## Point defects in crystals that contain calcium and their outward shift of the neighbours and maximum shift of a host atom

Below you will find 13 point defects in crystals that contain calcium. Their outward shift of the neighbours and maximum shift of a host atom were computed with r2SCAN in VASP 6.6.1.

```json
[
  {"crystal": "CaAuAs", "crystal structure": "P6_3/mmc", "defect": "As vacancy, cell of 23 atoms", "mean outward shift of neighbours (Å)": -0.17, "max. shift of a host atom (Å)": 0.17},
  {"crystal": "CaPb3", "crystal structure": "Cu3Au type", "defect": "Ca vacancy, cell of 31 atoms", "mean outward shift of neighbours (Å)": -0.09, "max. shift of a host atom (Å)": 0.09},
  {"crystal": "CaCuSb", "crystal structure": "P6_3/mmc", "defect": "Sb vacancy, cell of 23 atoms", "mean outward shift of neighbours (Å)": -0.05, "max. shift of a host atom (Å)": 0.06},
  {"crystal": "Sr3CaSi8", "crystal structure": "R32", "defect": "Si vacancy (site 2 of 2), cell of 23 atoms", "mean outward shift of neighbours (Å)": -0.03, "max. shift of a host atom (Å)": 0.41},
  {"crystal": "CaB6", "crystal structure": "Pm-3m", "defect": "Ca vacancy, cell of 55 atoms", "mean outward shift of neighbours (Å)": -0.01, "max. shift of a host atom (Å)": 0.01},
  {"crystal": "Ca3Ag3AsP2", "crystal structure": "P-6", "defect": "P vacancy (next to 3 Ag and 6 Ca), cell of 26 atoms", "mean outward shift of neighbours (Å)": 0.01, "max. shift of a host atom (Å)": 0.05},
  {"crystal": "SrCa", "crystal structure": "P4/mmm", "defect": "Ca vacancy, cell of 31 atoms", "mean outward shift of neighbours (Å)": 0.02, "max. shift of a host atom (Å)": 0.10},
  {"crystal": "Ba3CaRu2O9", "crystal structure": "P6_3/mmc", "defect": "Ba vacancy (site 1 of 2), cell of 29 atoms", "mean outward shift of neighbours (Å)": 0.03, "max. shift of a host atom (Å)": 0.20},
  {"crystal": "CaN2", "crystal structure": "I4/mmm", "defect": "Ca vacancy, cell of 23 atoms", "mean outward shift of neighbours (Å)": 0.04, "max. shift of a host atom (Å)": 0.05},
  {"crystal": "CaAl2", "crystal structure": "cubic Laves", "defect": "Al vacancy, cell of 23 atoms", "mean outward shift of neighbours (Å)": 0.04, "max. shift of a host atom (Å)": 0.07},
  {"crystal": "CaCl2", "crystal structure": "fluorite", "defect": "Ca vacancy, cell of 23 atoms", "mean outward shift of neighbours (Å)": 0.11, "max. shift of a host atom (Å)": 0.11},
  {"crystal": "CaTi2PbO6", "crystal structure": "P4mm", "defect": "Ca-on-Ti antisite (site 2 of 2), cell of 40 atoms", "mean outward shift of neighbours (Å)": 0.20, "max. shift of a host atom (Å)": 0.26},
  {"crystal": "CaRu2O6", "crystal structure": "P-31m", "defect": "Ca-on-Ru antisite, cell of 27 atoms", "mean outward shift of neighbours (Å)": 0.31, "max. shift of a host atom (Å)": 0.33}
]
```

The Ca-on-Ru antisite in CaRu2O6 comes out on top in outward shift of the neighbours, at 0.31 Å, while the As vacancy in CaAuAs sits at the bottom with -0.17 Å. We do not see any clear link between outward shift of the neighbours and maximum shift of a host atom for these crystals. The mean outward shift of the neighbours is 0.18 Å for the 3 crystals that contain oxygen and -0.01 Å for all others.